For 11 crystals that contain tin, the maximum zone-centre phonon frequency without LO shift, bulk modulus and minimum optical phonon frequency were calculated with PBEsol. The calculations were run in VASP 6.6.1, and the results are collected in the table below.

| crystal | max. phonon at Γ, no LO shift (cm⁻¹) | bulk modulus (GPa) | min. optical phonon at Γ (cm⁻¹) |
|---|---|---|---|
| KSnPBr2 (P-6m2) | 336.56 | 27.1 | −227.1 |
| SnSiO4 (Pnc2) | 803.31 | 217.7 | 161.7 |
| Ti4PdPt3Sn4 (P-43m) | 261.19 | 146.9 | 85.4 |
| Sc2Sn2O7 (C2/m) | 936.20 | 116.5 | −85.0 |
| KSn2AsBr2 (P-6m2) | 160.69 | 32.1 | 48.4 |
| CdCu2SnO4 (C2/m) | 654.68 | 122.2 | 78.1 |
| Na2CdSnTe4 (I-42m) | 191.88 | 24.1 | 37.3 |
| Sn3Se2S (P-3m1) | 199.07 | 57.9 | 39.7 |
| CrSnO4 (Cmmm) | 757.23 | 211.6 | 120.6 |
| InAgSn (P3m1) | 140.19 | 60.9 | 60.6 |
| GeSn2C (Pmm2) | 610.98 | 72.9 | 75.7 |

A higher bulk modulus usually goes together with a higher minimum optical phonon frequency in this table. Sc2Sn2O7 and KSn2AsBr2 run against this tendency. Sc2Sn2O7 has the higher bulk modulus (116.5 GPa against 32.1 GPa), yet its minimum optical phonon frequency is lower (−85.0 cm⁻¹ against 48.4 cm⁻¹). Among the 4 entries that contain oxygen, the mean bulk modulus is 167.0 GPa. Among the other entries, it is 60.3 GPa. The bulk modulus ranges from 24.1 GPa for Na2CdSnTe4 to 217.7 GPa for SnSiO4. Negative entries in the phonon table are to be read as imaginary frequencies. An imaginary frequency means that the structure cannot remain stable in this form.